How crystals that contain zinc compare in volume per atom and Young's modulus

The table below lists the volume per atom and Young's modulus of 14 crystals that contain zinc, all calculated with vdW-DF-cx in SIESTA 5.4.2.

| crystal | volume per atom (Å³) | Young's modulus (GPa) |
|---|---|---|
| ZnCdTe2 (P3m1) | 32.03 | 40.63 |
| ZnAg2SnS4 (I-42m) | 23.04 | 44.63 |
| MgZnSe2 (P3m1) | 25.20 | 45.78 |
| ZnCdSe2 (P3m1) | 26.02 | 47.78 |
| ZnCuAgSnS4 (I-4) | 21.55 | 51.12 |
| Zn2IN (P3m1) | 19.77 | 53.28 |
| CdZnS2 (P3m1) | 22.51 | 59.08 |
| Zn4TeSe3 (P-43m) | 24.78 | 60.39 |
| ZnS (P6_3mc) | 19.43 | 66.08 |
| Cu2ZnSnS4 (I-42m) | 19.93 | 75.88 |
| Zn2NiCu (Pmmm) | 11.98 | 108.49 |
| Zn2AgAu (Heusler) | 15.35 | 110.26 |
| Zn6Mo (Fm-3m) | 15.41 | 134.07 |
| ZnGeN2 (R3m) | 11.81 | 195.62 |

ZnGeN2 has the highest Young's modulus in the table, at 195.62 GPa, and ZnCdTe2 the lowest, at 40.63 GPa. The Young's modulus generally moves against the volume per atom. Crystals with a larger volume per atom mostly show a lower Young's modulus, even if not all of them do.

The trend does not hold for Zn4TeSe3 and ZnCuAgSnS4. With 24.78 Å³ against 21.55 Å³, Zn4TeSe3 is the one whose volume per atom is larger, but its Young's modulus is higher (60.39 GPa against 51.12 GPa). A further case involves ZnCdSe2 and ZnAg2SnS4: although ZnCdSe2 has the larger volume per atom, 26.02 Å³ to the 23.04 Å³ of ZnAg2SnS4, the Young's modulus of ZnCdSe2 is higher, 47.78 GPa against 44.63 GPa. Zn2NiCu and ZnGeN2 have nearly the same volume per atom, 11.98 Å³ and 11.81 Å³, but clearly different Young's moduli: 108.49 GPa against 195.62 GPa.